For 14 crystals of three elements, the table reports densities of states near the Fermi level as obtained from calculations with RPBE. These calculations were carried out in SIESTA 5.4.2. The atomic positions and cell shapes had been optimised with PBE in advance. The mean atomic mass requires no calculation beyond the formula of each crystal.

\begin{tabular}{lrrr}
\hline
crystal & structure & DOS within 0.2 eV of the Fermi level (states/eV per atom) & mean atomic mass (u) \\
\hline
Nb3AlN4 & P-6m2 & 0.044 & 45.22 \\
Ni2SiGe & P2\_1/m & 0.289 & 54.53 \\
CuAuSn2 & P-6m2 & 0.355 & 124.48 \\
TaMoN2 & P-6m2 & 0.412 & 76.23 \\
Al2CoCu & P-6m2 & 0.455 & 44.11 \\
Cr2CN & P-6m2 & 0.481 & 32.50 \\
Ni3Cu3Sn2 & Amm2 & 0.566 & 75.52 \\
TiNbO4 & I-4m2 & 0.574 & 34.13 \\
TiRuSn & P6\_3/mmc & 0.679 & 89.22 \\
NbReSi & P-62m & 0.692 & 102.40 \\
MnFe7N2 & P4/mmm & 0.797 & 47.39 \\
VPtSi & half-Heusler & 0.799 & 91.37 \\
TiCoSn & P6\_3/mmc & 0.888 & 75.17 \\
VCo3N & Pm-3m & 1.009 & 48.35 \\
\hline
\end{tabular}

Across the table, the density of states near the Fermi level is highest for VCo3N and lowest for Nb3AlN4. The two values are 1.009 states/eV per atom and 0.044 states/eV per atom. The density of states near the Fermi level varies without a clear dependence on the mean atomic mass. The mean density of states near the Fermi level is 0.784 states/eV per atom over the 3 crystals that contain cobalt. Over all other crystals it is 0.517 states/eV per atom. TaMoN2 and TiCoSn have nearly the same mean atomic mass, 76.23 u and 75.17 u. Their densities of states near the Fermi level differ clearly, at 0.412 states/eV per atom and 0.888 states/eV per atom.